For 6 crystals of four elements, the Fermi velocity and density of states near the Fermi level were calculated with PBEsol. The calculations were run in GPAW 26.7.0 with local orbitals, and the results are collected in the table. The calculations were done on structures that had previously been relaxed with r2SCAN. The mean atomic mass is not a calculated result but follows from the formula.

| crystal | structure | mean Fermi velocity (×10⁵ m/s) | DOS within 0.2 eV of the Fermi level (states/eV per atom) | mean atomic mass (u) |
|---|---|---|---|---|
| NbAlCuPt | F-43m | 3.96 | 0.619 | 94.6 |
| TaAlCuPt | F-43m | 4.65 | 0.496 | 116.6 |
| TiAlCuPt | F-43m | 2.61 | 0.391 | 83.4 |
| ZnPbSeS | P4/mmm | 6.99 | 0.210 | 95.9 |
| LiMgPdSn | F-43m | 9.92 | 0.267 | 64.1 |
| HgPbSeS | P4/mmm | 5.84 | 0.293 | 129.7 |

Density of states near the Fermi level and Fermi velocity tend to run in opposite directions: where the density of states near the Fermi level is higher, the Fermi velocity is mostly lower. An exception is found for NbAlCuPt and TiAlCuPt: the density of states near the Fermi level of NbAlCuPt is higher (0.619 states/eV per atom against 0.391 states/eV per atom), yet its Fermi velocity is higher (3.96 ×10⁵ m/s against 2.61 ×10⁵ m/s). Averaged over the 3 crystals that contain copper, the density of states near the Fermi level is 0.502 states/eV per atom. For the remaining crystals, the average is 0.257 states/eV per atom. Among the listed crystals, the density of states near the Fermi level is highest for NbAlCuPt, at 0.619 states/eV per atom, and lowest for ZnPbSeS, at 0.210 states/eV per atom.